Here are the elastic constant C44 and formation energy for 14 crystals that contain arsenic. All values were calculated with MACE-MPA-0, using MACE.

| crystal | structure | C44 (GPa) | formation energy (eV/atom) |
|---|---|---|---|
| TaAs | I4_1md | 137.65 | -0.49 |
| CrFeAs | P4/nmm | 65.05 | -0.06 |
| AlBAsN | P3m1 | 58.86 | -0.59 |
| La3Pd3As4 | I-43d | 15.47 | -1.05 |
| La2As | I4/mmm | 29.30 | -0.99 |
| AlIn3As3N | P3m1 | 22.35 | -0.11 |
| AlGa3SbAs3 | P3m1 | 23.43 | -0.29 |
| Al8AsP7 | R3 | 39.06 | -0.44 |
| Al7As3P4 | R3m | 35.34 | -0.56 |
| Al3Ga4BiAs6 | I-4m2 | 37.05 | -0.31 |
| ScAs | rock salt | 45.22 | -1.37 |
| In5As4N | R3m | 17.59 | -0.06 |
| Zr5As3C2 | R-3m | 114.86 | -0.93 |
| AlB2Sb2As | P3m1 | 34.06 | 0.15 |

The lowest formation energy belongs to ScAs, at -1.37 eV/atom. The highest belongs to AlB2Sb2As, at 0.15 eV/atom. Knowing the formation energy of one of these crystals doesn't tell you much about its elastic constant C44.